Calculated mean nearest-neighbour distance and band gap of crystals of space group P-1

For this exercise we take 9 crystals of space group P-1 and tabulate their mean nearest-neighbour distance and band gap. Every value was calculated with PBEsol, using VASP 6.6.1.

| crystal | mean nearest-neighbour distance (Å) | band gap (eV) |
|---|---|---|
| V2GaInO8 | 1.820 | 1.8 |
| La2C2BrN4Cl | 1.853 | 3.3 |
| RuP4 | 2.210 | 1.1 |
| PbBiP12 | 2.345 | 0.0 |
| SiGeSn2Se8 | 2.521 | 0.0 |
| Ba4Zr3HfS12 | 2.636 | 1.0 |
| RbIn2AgBr8 | 2.705 | 0.8 |
| Hf4ZnAl2Ga4Ag | 2.720 | 0.0 |
| Zn2Al3 | 2.755 | 0.0 |

As a general tendency, where the band gap is larger, the mean nearest-neighbour distance is smaller. Compare RbIn2AgBr8 with PbBiP12. The band gap of RbIn2AgBr8 is larger (0.8 eV against 0.0 eV), while its mean nearest-neighbour distance is larger (2.705 Å against 2.345 Å).

It is usual for band gaps from PBEsol to fall below the measured values. Whether all of these crystals can actually be made is not something these calculations reveal, and some have so far existed only on paper.